# Computed band gap, mean nearest-neighbour distance and surface energy for a set of films with (110) faces

Calculations with r2SCAN in GPAW 26.7.0 supply the band gap, mean nearest-neighbour distance and surface energy of the 12 films with (110) faces shown below.

| crystal | crystal structure | film | band gap (eV) | mean nearest-neighbour distance (Å) | surface energy (J/m²) |
|---|---|---|---|---|---|
| BN(110) | zinc blende | 7.7 Å | 3.05 | 1.509 | 2.974 |
| SrB6(110) | Pm-3m | 5.9 Å | 0.00 | 1.854 | 2.946 |
| VCoSi(110) | half-Heusler | 5.7 Å | 0.00 | 2.264 | 2.931 |
| ZnS(110) | zinc blende | 7.6 Å | 3.02 | 2.269 | 0.542 |
| AlAs(110) | zinc blende | 10.1 Å | 1.18 | 2.439 | 0.863 |
| GaAs(110) | zinc blende | 12.1 Å | 1.22 | 2.442 | 0.719 |
| AlCuRu(110) | half-Heusler | 9.9 Å | 0.00 | 2.447 | 0.167 |
| TaP(110) | I4_1md | 5.9 Å | 0.00 | 2.460 | 2.385 |
| LiI(110) | rock salt | 4.3 Å | 4.56 | 2.710 | 0.150 |
| SrS(110) | rock salt | 12.7 Å | 2.59 | 2.935 | 0.924 |
| Li(110) | bcc | 14.6 Å | 0.00 | 2.949 | 0.495 |
| KHg2(110) | Imma | 4.3 Å | 0.00 | 3.230 | 0.318 |

The mean nearest-neighbour distance ranges from 1.509 Å for BN(110) to 3.230 Å for KHg2(110). In general, a larger mean nearest-neighbour distance is accompanied by a lower surface energy, though the relation is not strict. An exception is found in TaP(110) and ZnS(110). The mean nearest-neighbour distance of TaP(110) is larger (2.460 Å against 2.269 Å), but its surface energy, at 2.385 J/m², is higher than that of ZnS(110), at 0.542 J/m². A further exception is found in SrS(110) and AlCuRu(110): SrS(110) has the larger mean nearest-neighbour distance (2.935 Å against 2.447 Å), yet its surface energy (0.924 J/m²) is higher than that of AlCuRu(110) (0.167 J/m²).